Niobium-doped crystals that contain carbon: density of states near the Fermi level, substitution energy and distance to the site's neighbours

For 15 niobium-doped crystals that contain carbon, the table gives the density of states near the Fermi level, substitution energy and distance to the site's neighbours. These are calculated values, obtained with PBEsol in VASP.

```
crystal     crystal structure                                                              defect  DOS within 0.4 eV of the Fermi level (states/eV per atom)  substitution energy (eV)  mean distance to neighbours (Å)
TaW2Mo2C5                P3m1                                          Nb-doped, cell of 40 atoms                                                        0.3                      0.17                             2.23
ZrWCO                     R3m                                          Nb-doped, cell of 28 atoms                                                        0.3                      0.97                             2.20
TiTa2C3                I4/mmm                                          Nb-doped, cell of 30 atoms                                                        0.3                      0.76                             2.23
TaSiC2                   P3m1                                          Nb-doped, cell of 36 atoms                                                        0.4                      0.11                             2.08
VAlC2                    P3m1  Nb-doped, +2% biaxial strain in the (0001) plane, cell of 32 atoms                                                        0.3                     -0.11                             2.10
TiTa2MoC2                P3m1                                          Nb-doped, cell of 24 atoms                                                        0.5                      0.11                             2.15
TiTaC2                 P4/mmm                                          Nb-doped, cell of 32 atoms                                                        0.3                      0.72                             2.22
Ta4CN                   P-3m1                                          Nb-doped, cell of 24 atoms                                                        0.4                      0.10                             2.18
MoSiC2                  P-4m2                                          Nb-doped, cell of 32 atoms                                                        0.6                     -0.73                             2.08
Hf3C2N                   Immm                                          Nb-doped, cell of 30 atoms                                                        0.2                      1.07                             2.27
HfTi2CN2                 P3m1                                          Nb-doped, cell of 24 atoms                                                        0.4                      0.97                             2.21
Hf3TiAl2C2               P3m1                                          Nb-doped, cell of 32 atoms                                                        0.3                      0.09                             2.17
Zr2CN                    R-3m                                          Nb-doped, cell of 28 atoms                                                        0.3                      1.06                             2.27
TiMoC2                   R-3m                                          Nb-doped, cell of 28 atoms                                                        0.3                     -1.10                             2.18
ZrWC2                    R-3m                                          Nb-doped, cell of 28 atoms                                                        0.3                      1.06                             2.26
```

Of the crystals in the table, 3 contain zirconium. Their mean distance to the site's neighbours is 2.24 Å, while that of the others is 2.17 Å. Crystals with a higher substitution energy mostly have a larger distance to the site's neighbours as well. One exception: Nb-doped TaSiC2 has a higher substitution energy than Nb-doped TiMoC2 (0.11 eV against -1.10 eV), while its distance to the site's neighbours is smaller (2.08 Å against 2.18 Å).